Work function and density of states near the Fermi level of films with (10-10) faces

The work function and density of states near the Fermi level shown here were obtained from PBE+rVV10L calculations in VASP for 9 films with (10-10) faces. All crystals had first been relaxed with PBEsol, and these structures were then used for the calculations.

| crystal | crystal structure | film | work function (eV) | DOS within 0.2 eV of the Fermi level (states/eV per atom) |
|---|---|---|---|---|
| Ru(10-10) | hcp | 7.0 Å | 4.936 | 1.42 |
| NbN(10-10) | – | 10 Å, Nb at the surface | 3.828 | 0.50 |
| In(10-10) | P6_3/mmc | 5.7 Å | 4.101 | 0.49 |
| TaNb3N4(10-10) | – | 10 Å, Ta at the surface | 4.221 | 0.46 |
| WMoN2(10-10) | P-3m1 | 9.8 Å | 4.516 | 0.45 |
| SiC(10-10) | NiAs type | 7.4 Å | 6.075 | 0.42 |
| ZrN(10-10) | NiAs type | 8.2 Å | 4.053 | 0.40 |
| AlCu(10-10) | R-3m | 7.1 Å | 4.324 | 0.29 |
| RhB(10-10) | NiAs type | 11.6 Å | 4.493 | 0.19 |

At the top end, the density of states near the Fermi level of Ru(10-10) was 1.42 states/eV per atom. At the bottom end was RhB(10-10), with a density of states near the Fermi level of 0.19 states/eV per atom. Within this set of crystals, work function and density of states near the Fermi level showed no clear connection.